**Data set on crystals with the cubic perovskite structure, with Debye temperature, Poisson's ratio, lattice parameter a and elastic constant C12**

Listed are 14 crystals with the cubic perovskite structure with their Debye temperature, Poisson's ratio, lattice parameter a and elastic constant C12, as calculated in UPET with PET-OMat-S.

| crystal | elastic Debye temperature (K) | Poisson's ratio | a (Å) | C12 (GPa) |
|---|---|---|---|---|
| YTiO3 | 435.2 | 0.384 | 3.895 | 102.6 |
| MoPbO3 | 312.5 | 0.375 | 4.089 | 133.7 |
| SrAuH3 | 253.0 | 0.355 | 3.965 | 56.2 |
| KSnF3 | 248.5 | 0.350 | 4.727 | 21.9 |
| RbPbBr3 | 128.4 | 0.319 | 5.982 | 5.8 |
| CsSnF3 | 227.5 | 0.319 | 4.803 | 24.7 |
| CsPbCl3 | 153.4 | 0.313 | 5.734 | 8.4 |
| KZnF3 | 401.9 | 0.301 | 4.130 | 46.9 |
| VAlO3 | 714.5 | 0.296 | 3.641 | 116.5 |
| CsMnF3 | 317.1 | 0.285 | 4.397 | 40.3 |
| RbCaF3 | 352.9 | 0.269 | 4.516 | 21.8 |
| SrZrO3 | 561.5 | 0.256 | 4.173 | 73.8 |
| KNbH3 | 468.5 | 0.212 | 4.057 | 26.2 |
| KBiO3 | 426.6 | 0.188 | 4.290 | 12.8 |

- On the whole, a larger lattice parameter a went with a lower Debye temperature in this table.
- Against this tendency, KBiO3 had a larger lattice parameter a than SrAuH3 (4.290 Å and 3.965 Å) but a higher Debye temperature (426.6 K and 253.0 K).
- At the top of the range in Debye temperature stood VAlO3 with 714.5 K, and at the bottom RbPbBr3 with 128.4 K.
- Averaged over the 5 crystals that contain oxygen, the Debye temperature was 490.1 K. For the rest it was 283.5 K.